The rows hold 8 crystals that contain aluminium. Their Fermi velocity and net spin moment per atom are calculated values, obtained with SCAN in VASP. The structures were relaxed beforehand with PBE.

| crystal | mean Fermi velocity (×10⁵ m/s) | net moment per atom (μB) |
|---|---|---|
| Al2CoNi (P4/mmm) | 6.5 | 0.2 |
| MnAl2Fe (P4/mmm) | 3.5 | 1.2 |
| AlCoAgPt (P4mm) | 3.9 | 0.4 |
| TiAl2Co (R-3m) | 2.8 | 0.5 |
| Al2CoPt (P4/mmm) | 7.5 | 0.2 |
| Al2CoCu (P4/mmm) | 7.4 | 0.1 |
| AlCo2Ag (P-6m2) | 4.0 | 0.8 |
| MnAl2W (P4/mmm) | 4.2 | 0.8 |

The highest Fermi velocity belongs to Al2CoPt (7.5 ×10⁵ m/s), and the lowest Fermi velocity to TiAl2Co (2.8 ×10⁵ m/s). Where the Fermi velocity is higher, the net spin moment per atom is mostly smaller. One exception is MnAl2W. Its Fermi velocity is higher than that of AlCoAgPt, 4.2 ×10⁵ m/s against 3.9 ×10⁵ m/s. Yet its net spin moment per atom is larger, 0.8 μB against 0.4 μB.